Calculated values of volume per atom and density for crystals of space group R-3m

The volume per atom and density shown in the table for 8 crystals of space group R-3m are not measured but computed, using PBEsol as implemented in the unnamed code. The mean atomic mass requires no calculation of the crystal at all, since it follows from the formula.

```
crystal  mean atomic mass (u)  volume per atom (Å³)  density (g/cm³)
PdPt                      151                  14.7             17.0
Ru                        101                  13.4             12.5
Co                         59                  10.4              9.5
TiAgTe2                   103                  22.9              7.4
ZrS                        62                  17.2              5.9
V                          51                  15.3              5.5
CsPbBr3                   116                  40.5              4.8
K                          39                  71.8              0.9
```

As a tendency, the crystals whose density is higher show a smaller volume per atom, even if a few do not fit. A counterexample is provided by PdPt, whose density of 17.0 g/cm³ is higher than the 9.5 g/cm³ of Co, while its volume per atom (14.7 Å³) is nevertheless larger than the 10.4 Å³ of Co. PdPt is the denser of the two even though its volume per atom is larger. The reason is that its atoms are heavier on average, with a mean atomic mass of 151 u against 59 u for Co. Since density is the mean atomic mass divided by the volume per atom, the heavier atoms more than make up for the extra room they take.